Crystals that contain hydrogen: volume per atom and density

The following 13 crystals that contain hydrogen were calculated with PBE in the unnamed code, and the table gives their volume per atom and density. The mean atomic mass is not a calculated quantity. It follows directly from the chemical formula.

| crystal | volume per atom (Å³) | density (g/cm³) | mean atomic mass (u) |
|---|---|---|---|
| Cs4H (Pm-3m) | 75.97 | 2.3 | 106.5 |
| TlH2 (P4/nmm) | 13.68 | 8.4 | 68.8 |
| CsH (rock salt) | 33.28 | 3.3 | 67.0 |
| Nb2H (Pn-3m) | 13.66 | 7.6 | 62.3 |
| CdH (R-3m) | 13.81 | 6.8 | 56.7 |
| CdH2 (fluorite) | 11.05 | 5.7 | 38.1 |
| TaH4 (I4/m) | 5.99 | 10.3 | 37.0 |
| Sc3H2 (P-3m1) | 14.36 | 3.2 | 27.4 |
| NbH3 (P6_3/m) | 7.79 | 5.1 | 24.0 |
| HCl (P6/mmm) | 11.92 | 2.5 | 18.2 |
| Zn3BH9 (P-3m1) | 7.76 | 3.6 | 16.6 |
| HF (P4/mmm) | 9.62 | 1.7 | 10.0 |
| LiBH3 (cubic perovskite) | 5.88 | 1.2 | 4.2 |

Crystals with a higher mean atomic mass tend to have a larger volume per atom as well, though not in every case. A counterexample is Nb2H against Sc3H2: its mean atomic mass is higher (62.3 u against 27.4 u), but its volume per atom of 13.66 Å³ is smaller than the 14.36 Å³ of Sc3H2. The volume per atom ranges from 5.88 Å³ for LiBH3 to 75.97 Å³ for Cs4H.